### Table of maximum atomic spin moments for crystals of space group C2/c

The table lists 8 crystals of space group C2/c together with their maximum atomic spin moments, as calculated with PBE in VASP. For the geometry, we relied on structures relaxed earlier with PBEsol. We did not calculate the mean atomic mass. It is simply worked out from the formula.

```
crystal  max. spin moment of an atom (μB)  mean atomic mass (u)
CaCoCl5                              0.65                 39.47
CaCrCl5                              2.83                 38.47
CaVCl5                               1.83                 38.32
NiPt3                                0.83                160.98
LiMn2O3                              4.01                 27.47
CaTiCl5                              0.89                 37.88
Cr2F5                                3.65                 28.43
CaNiCl5                              0.18                 39.43
```

As a rough rule here, the higher the mean atomic mass, the smaller the maximum atomic spin moment. A case that breaks the pattern is CaCrCl5 next to CaTiCl5. Its mean atomic mass is higher, 38.47 u compared with 37.88 u, and still its maximum atomic spin moment is larger, 2.83 μB compared with 0.89 μB. The same happens with NiPt3 and CaNiCl5. At 160.98 u, NiPt3 has the higher mean atomic mass (39.43 u for CaNiCl5), and still its maximum atomic spin moment of 0.83 μB is larger than the 0.18 μB found for CaNiCl5. Averaged over the 5 crystals that contain calcium, the maximum atomic spin moment is 1.28 μB. The other crystals average 2.83 μB.